### Calculated defect formation energy and maximum shift of a host atom of silver interstitials in crystals that contain silver

For 11 silver interstitials in crystals that contain silver, we calculated the defect formation energy and maximum shift of a host atom with PBEsol as implemented in VASP.

```
crystal	crystal structure	defect	defect formation energy (eV)	max. shift of a host atom (Å)
AgAsS2	R-3	Ag interstitial, cell of 25 atoms	0.938	0.14
Ag5PS4Cl2	Amm2	Ag interstitial, cell of 37 atoms	1.683	0.31
Ag	fcc	Ag interstitial, cell of 28 atoms	5.007	0.39
Al5Ag2	R-3m	Ag interstitial, cell of 29 atoms	3.025	0.47
AlAg	R-3m	Ag interstitial, cell of 33 atoms	2.530	0.57
Li3Ag3BrCl5	P3m1	Ag interstitial, cell of 37 atoms	1.901	0.66
KAgMo2C2	P-6m2	Ag interstitial, cell of 25 atoms	1.266	0.93
Ca3Ag3As2P	P-62m	Ag interstitial, cell of 28 atoms	3.294	1.07
Ca3Ag3AsP2	P-6	Ag interstitial, cell of 28 atoms	3.601	1.10
CuAg7O4	R-3m	Ag interstitial, cell of 25 atoms	1.070	1.28
NaAg2IBr2	P3m1	Ag interstitial, cell of 25 atoms	1.740	2.45
```

In this table, the maximum shift of a host atom and the defect formation energy show no clear relation. Of all crystals listed, the Ag interstitial in Ag has the highest defect formation energy (5.007 eV), while the Ag interstitial in AgAsS2 has the lowest defect formation energy (0.938 eV). The defects considered are neutral. Defect energies are given for atoms exchanged with the pure elements.